Band gaps of crystals that contain tellurium

Listed below are the band gaps of 13 crystals that contain tellurium, as calculated with HSE06@PBE in GPAW 26.7.0. All structures were first relaxed with PBE, and these relaxed structures were used here. Of the listed quantities, only the mean atomic mass is not a calculated result, since the formula fixes it.

```
crystal      structure  mean atomic mass (u)  band gap (eV)
ZnSnPb6Te8        P2/m                153.01            0.5
In2Sb2Te5Se         Cm                119.01            0.7
GaTlTeSe          Ima2                120.17            0.9
HgTe            P3_121                164.09            1.1
MoTeBr           F-43m                101.15            1.2
Zn4Te3Se          P3m1                 90.41            1.4
Cd3Pb2TeSe4         Cm                119.51            1.6
MgCd3Te4          P3m1                108.99            1.6
Zn6TeS5             Cm                 56.68            1.6
Na2Te         P6_3/mmc                 57.86            1.6
Zn4TeSe2S         Ama2                 72.39            2.0
Mg5PbTe5Se        P3m1                 87.14            2.0
Na8TeSeO10          P1                 27.52            3.1
```

Crystals with a larger band gap mostly have a lower mean atomic mass, though not every pair follows this. Not every pair follows this. Cd3Pb2TeSe4 has a larger band gap than MoTeBr, 1.6 eV against 1.2 eV, yet its mean atomic mass is higher: 119.51 u against 101.15 u.